The density of states near the Fermi level and mean nearest-neighbour distance of single layers

The table below lists the density of states near the Fermi level and mean nearest-neighbour distance of 10 single layers, all calculated with LDA in CP2K.

| crystal | DOS within 0.2 eV of the Fermi level (states/eV per atom) | mean nearest-neighbour distance (Å) |
|---|---|---|
| NiSBr | 0.632 | 2.27 |
| VS2 | 0.757 | 2.31 |
| CdSiS3 | 0.301 | 2.40 |
| MoSnS4 | 0.327 | 2.43 |
| CuTe | 0.326 | 2.57 |
| MoTeSe | 0.185 | 2.58 |
| ZrTiBr2 | 0.588 | 2.65 |
| SiTe2 | 0.429 | 2.69 |
| YInCl2 | 0.965 | 2.70 |
| LaYTe6 | 0.260 | 3.12 |

There is no obvious pattern linking the density of states near the Fermi level to the mean nearest-neighbour distance in this set. For density of states near the Fermi level, YInCl2 sits at the upper end of the table with 0.965 states/eV per atom and MoTeSe at the lower end with 0.185 states/eV per atom. If the table is split in two, the 4 crystals that contain tellurium average 0.300 states/eV per atom in density of states near the Fermi level, while the remaining ones average 0.595 states/eV per atom.